Computed distance to the site's neighbours and change in volume per atom of selected point defects in crystals that contain zinc

This table collects calculated distance to the site's neighbours and change in volume per atom for 12 point defects in crystals that contain zinc. All values come from PBEsol calculations carried out in VASP 6.6.1.

| crystal | crystal structure | defect | mean distance to neighbours (Å) | change in volume (%) |
|---|---|---|---|---|
| Na2Zn2S3 | P2_1/c | Li-doped, cell of 28 atoms | 2.4995 | −2.0 |
| ZnS | P6_3mc | 25% In | 2.6455 | 10.3 |
| MgZn2O3 | P2_1/m | Li-doped, cell of 24 atoms | 2.1491 | −1.1 |
| Mg3Zn5S8 | Pm | Al-doped, cell of 32 atoms | 2.3103 | 0.9 |
| Zn6Te5Se | P31m | 16.7% In | 2.8853 | 6.0 |
| Zn2SeS | R3m | 14.3% Bi | 2.6029 | 2.3 |
| Zn8Ag5 | I-43m | Cd-doped, cell of 26 atoms | 2.8735 | 1.6 |
| ZnCdTe2 | R3m | Ga-doped, −3% biaxial strain in the (0001) plane, cell of 28 atoms | 2.7061 | 1.1 |
| MgZnCd2O4 | Pm | 25% As | 2.5234 | 16.9 |
| Mg2Zn3CdO6 | P3m1 | B-doped, cell of 36 atoms | 1.5111 | −3.7 |
| MgZn7O8 | P3m1 | 4.17% N | 1.9580 | 0.1 |
| ZnCdSe2 | P3m1 | P-doped, cell of 36 atoms | 2.4252 | −0.9 |

- In this table the largest change in volume per atom belongs to MgZnCd2O4 with 25% As (16.9 %) and the smallest to B-doped Mg2Zn3CdO6 (−3.7 %).
- Crystals with a larger distance to the site's neighbours tend to have a larger change in volume per atom as well, although the relation is not strict.
- The tendency does not hold for Cd-doped Zn8Ag5 and MgZnCd2O4 with 25% As. With a distance to the site's neighbours of 2.8735 Å, Cd-doped Zn8Ag5 exceeds MgZnCd2O4 with 25% As (2.5234 Å), while its change in volume per atom of 1.6 % is smaller than the 16.9 % of MgZnCd2O4 with 25% As.
- A further exception is found in Li-doped Na2Zn2S3 and MgZn7O8 with 4.17% N. Although the distance to the site's neighbours of Li-doped Na2Zn2S3 is larger, at 2.4995 Å compared with 1.9580 Å, its change in volume per atom (−2.0 %) is smaller than that of MgZn7O8 with 4.17% N (0.1 %).
- The distances to the site's neighbours of Li-doped Na2Zn2S3 and MgZnCd2O4 with 25% As, 2.4995 Å and 2.5234 Å, are nearly equal, whereas their changes in volume per atom, −2.0 % and 16.9 %, are distinctly apart.